# Computed values of outward shift of the neighbours, gap between filled and empty levels and maximum shift of a host atom for zirconium vacancies in crystals that contain sulfur

The table below lists the outward shift of the neighbours, gap between filled and empty levels and maximum shift of a host atom of 10 zirconium vacancies in crystals that contain sulfur, all calculated with PBE+D3(BJ) in VASP 6.6.1.

```json
[
  {"crystal": "ZrS2", "crystal structure": "CdI2 type", "defect": "Zr vacancy, cell of 26 atoms", "mean outward shift of neighbours (Å)": 0.1, "gap between filled and empty levels (eV)": 1.0, "max. shift of a host atom (Å)": 0.981},
  {"crystal": "ZrHf2Se5S", "crystal structure": "P3m1", "defect": "Zr vacancy, cell of 35 atoms", "mean outward shift of neighbours (Å)": 0.2, "gap between filled and empty levels (eV)": 0.3, "max. shift of a host atom (Å)": 1.094},
  {"crystal": "ZrHfSe2S2", "crystal structure": "P3m1", "defect": "Zr vacancy, cell of 23 atoms", "mean outward shift of neighbours (Å)": 0.2, "gap between filled and empty levels (eV)": 0.8, "max. shift of a host atom (Å)": 1.123},
  {"crystal": "Zr2SeS3", "crystal structure": "P-3m1", "defect": "Zr vacancy (site 2 of 3), cell of 35 atoms", "mean outward shift of neighbours (Å)": -0.2, "gap between filled and empty levels (eV)": 0.4, "max. shift of a host atom (Å)": 1.044},
  {"crystal": "ZrHfSeS3", "crystal structure": "P3m1", "defect": "Zr vacancy, cell of 23 atoms", "mean outward shift of neighbours (Å)": 0.2, "gap between filled and empty levels (eV)": 0.8, "max. shift of a host atom (Å)": 1.551},
  {"crystal": "ZrSnS4", "crystal structure": "P3m1", "defect": "Zr vacancy, cell of 23 atoms", "mean outward shift of neighbours (Å)": 0.0, "gap between filled and empty levels (eV)": 1.1, "max. shift of a host atom (Å)": 0.910},
  {"crystal": "ZrHf2SeS5", "crystal structure": "P3m1", "defect": "Zr vacancy, cell of 35 atoms", "mean outward shift of neighbours (Å)": 0.0, "gap between filled and empty levels (eV)": 0.6, "max. shift of a host atom (Å)": 0.856},
  {"crystal": "ZrHfSe3S", "crystal structure": "P3m1", "defect": "Zr vacancy, cell of 23 atoms", "mean outward shift of neighbours (Å)": 0.2, "gap between filled and empty levels (eV)": 0.5, "max. shift of a host atom (Å)": 1.105},
  {"crystal": "Zr2HfSe4S2", "crystal structure": "P3m1", "defect": "Zr vacancy (next to 3 S and 3 Se), cell of 35 atoms", "mean outward shift of neighbours (Å)": 0.2, "gap between filled and empty levels (eV)": 0.2, "max. shift of a host atom (Å)": 1.099},
  {"crystal": "ZrSnSe2S2", "crystal structure": "Pm", "defect": "Zr vacancy, cell of 23 atoms", "mean outward shift of neighbours (Å)": 0.0, "gap between filled and empty levels (eV)": 0.2, "max. shift of a host atom (Å)": 0.785}
]
```

If you compare the gap between filled and empty levels with the maximum shift of a host atom crystal by crystal, no clear trend appears.